**The electron affinity and minimum direct gap of films with (110) faces**

This section collects the electron affinity and minimum direct gap of 11 films with (110) faces. Every value was obtained from HSE06@PBE calculations carried out in GPAW 26.7.0. Before these calculations, the structures were relaxed with a different method, PBEsol.

| crystal | crystal structure | film | electron affinity (eV) | minimum direct gap (eV) |
|---|---|---|---|---|
| AlN(110) | zinc blende | 9.3 Å | 2.76 | 4.2 |
| MgSe(110) | zinc blende | 8.4 Å | 3.22 | 3.7 |
| ZnBeO2(110) | I-42d | 7.5 Å | 3.22 | 4.7 |
| BN(110) | zinc blende | 5.1 Å | 3.33 | 5.0 |
| Si4PN3O2(110) | – | 9 Å, P at the surface | 3.48 | 2.9 |
| CdTe(110) | zinc blende | 9.2 Å | 3.50 | 2.2 |
| InSb(110) | – | 9 Å, Sb at the surface | 3.55 | 1.3 |
| LiInSe2(110) | I-42d | 6.3 Å | 3.63 | 2.7 |
| CdGeP2(110) | I-42d | 8.1 Å | 4.23 | 1.7 |
| SnSe2(110) | I-42d | 8.2 Å | 4.53 | 2.0 |
| SnO2(110) | rutile | 6.8 Å | 6.47 | 2.7 |

In these crystals, a larger electron affinity generally goes along with a smaller minimum direct gap. A counterexample is provided by SnO2(110), whose electron affinity of 6.47 eV is larger than the 3.55 eV of InSb(110), while its minimum direct gap of 2.7 eV is larger than that of InSb(110), which is 1.3 eV. Another such case concerns BN(110) and AlN(110). Of the two, BN(110) has the larger electron affinity, 3.33 eV as opposed to 2.76 eV. Even so, its minimum direct gap is larger, with 5.0 eV for BN(110) and 4.2 eV for AlN(110).